## Point defects in crystals that contain selenium: change in volume per atom, distance to the site's neighbours and maximum gap near the Fermi level

Listed below are 11 point defects in crystals that contain selenium with their change in volume per atom, distance to the site's neighbours and maximum gap near the Fermi level, as calculated with rVV10 in the unnamed plane-wave code.

| crystal | crystal structure | defect | change in volume (%) | mean distance to neighbours (Å) | max. gap near the Fermi level (eV) |
|---|---|---|---|---|---|
| InSe | R3m | 7.14% Pd | −3.618 | 2.7107 | 0.64 |
| Mo4Te3Se4S | Pm | P-doped, cell of 24 atoms | −2.112 | 2.4208 | 0.30 |
| WMoSe4 | P-6m2 | As-doped, cell of 24 atoms | −0.513 | 2.5808 | 0.69 |
| W3MoSe8 | Imm2 | In-doped, cell of 24 atoms | 3.543 | 2.7145 | 0.40 |
| GeSe | Pnma | Mn-doped, cell of 32 atoms | −0.807 | 2.5696 | 0.70 |
| W4Te3Se5 | Pm | V-doped, cell of 24 atoms | −0.451 | 2.5926 | 0.63 |
| WSe2 | P6_3/mmc | P-doped, cell of 24 atoms | −0.993 | 2.4325 | 0.64 |
| Ge4TeSeS2 | Pm | 12.5% N | −2.302 | 1.9613 | 0.66 |
| HfSe2 | CdI2 type | 5.56% In | 0.191 | 2.8012 | 0.40 |
| Mo2TeSeS2 | P3m1 | 11.1% I | −0.097 | 2.8099 | 0.24 |
| WMo2Te4Se2 | P-6m2 | V-doped, cell of 36 atoms | −0.227 | 2.5661 | 0.38 |

The table showed a tendency for crystals of larger distance to the site's neighbours to have a larger change in volume per atom. Not every crystal followed this tendency. InSe with 7.14% Pd, with a distance to the site's neighbours of 2.7107 Å, had a larger distance to the site's neighbours than V-doped WMo2Te4Se2 (2.5661 Å), yet its change in volume per atom of −3.618 % was smaller than the −0.227 % of V-doped WMo2Te4Se2.

Mo2TeSeS2 with 11.1% I and In-doped W3MoSe8 likewise did not follow the tendency: with 2.8099 Å against 2.7145 Å, Mo2TeSeS2 with 11.1% I had the larger distance to the site's neighbours, while its change in volume per atom was smaller, at −0.097 % against 3.543 % for In-doped W3MoSe8. The 5 crystals that contain tungsten had a mean change in volume per atom of 0.272 %, the others a mean of −1.458 %. The change in volume per atom ranged from −3.618 % for InSe with 7.14% Pd to 3.543 % for In-doped W3MoSe8. InSe with 7.14% Pd and In-doped W3MoSe8 had nearly the same distance to the site's neighbours, 2.7107 Å and 2.7145 Å, but clearly different values of change in volume per atom, −3.618 % and 3.543 %.